Listed here are 14 crystals of space group Amm2 with their band gaps, as calculated with WC in GPAW 26.7.0. Before these calculations I relaxed the crystal structures with a different method, r2SCAN. Mean atomic masses are taken from the formula of each crystal. They are not calculated results.

| crystal | mean atomic mass (u) | band gap (eV) |
|---|---|---|
| KScTi2O6 | 27.6 | 2.40 |
| KScZr2O6 | 36.2 | 3.38 |
| Al3InP4 | 40.0 | 1.27 |
| SrTi2PbO6 | 48.7 | 2.29 |
| Al3InAs2P2 | 50.9 | 1.12 |
| Zr2HfTiSi8 | 52.8 | 0.00 |
| NaHf2FeO6 | 53.2 | 0.43 |
| KScHf2O6 | 53.7 | 3.41 |
| KHf2FeO6 | 54.8 | 0.50 |
| Zn2Cu4GeSnSe8 | 75.5 | 0.00 |
| HfTaNbN3 | 82.4 | 0.00 |
| Ta3VSe10 | 98.8 | 0.24 |
| Pd2Pt3RuSi3 | 109.3 | 0.00 |
| NbW3Mo2 | 139.4 | 0.00 |

On the whole, the band gap is smaller where the mean atomic mass is higher. The tendency does not hold for KScHf2O6 and Al3InP4: with 53.7 u the mean atomic mass of KScHf2O6 is higher than the 40.0 u of Al3InP4, while the band gap of KScHf2O6, 3.41 eV, is larger than that of Al3InP4, 1.27 eV. KHf2FeO6 and Zr2HfTiSi8 depart from the tendency as well. Although KHf2FeO6 has the higher mean atomic mass of the two (54.8 u versus 52.8 u), its band gap (0.50 eV) is larger than that of Zr2HfTiSi8 (0.00 eV).